# Calculated minimum direct gaps for crystals of space group P4/mmm

In this section we compare 8 crystals of space group P4/mmm. With LDA in VASP, we calculate their minimum direct gaps, which the table lists. For the geometry, we rely on a prior relaxation with PBEsol. The mean atomic mass does not come from the calculations. It follows directly from the chemical formula.

```
crystal     mean atomic mass (u)  minimum direct gap (eV)
LuTaGe2O6                  59.72                    0.146
Ba2TiPbO6                  62.57                    0.490
TaAlGe2O6                  44.92                    1.230
SrTi2SnO6                  39.81                    1.576
Ba3ZrTi2O9                 49.53                    1.845
ZrHfPb2O6                  78.01                    2.344
ZrSnPb2O6                  72.03                    2.359
BaSrZr2O6                  50.34                    3.408
```

The minimum direct gap ranges from 0.146 eV for LuTaGe2O6 up to 3.408 eV for BaSrZr2O6. The minimum direct gap does not follow the mean atomic mass in any clear way here. Averaged over the 4 crystals that contain zirconium, the minimum direct gap is 2.489 eV. For the remaining crystals, the mean is 0.861 eV.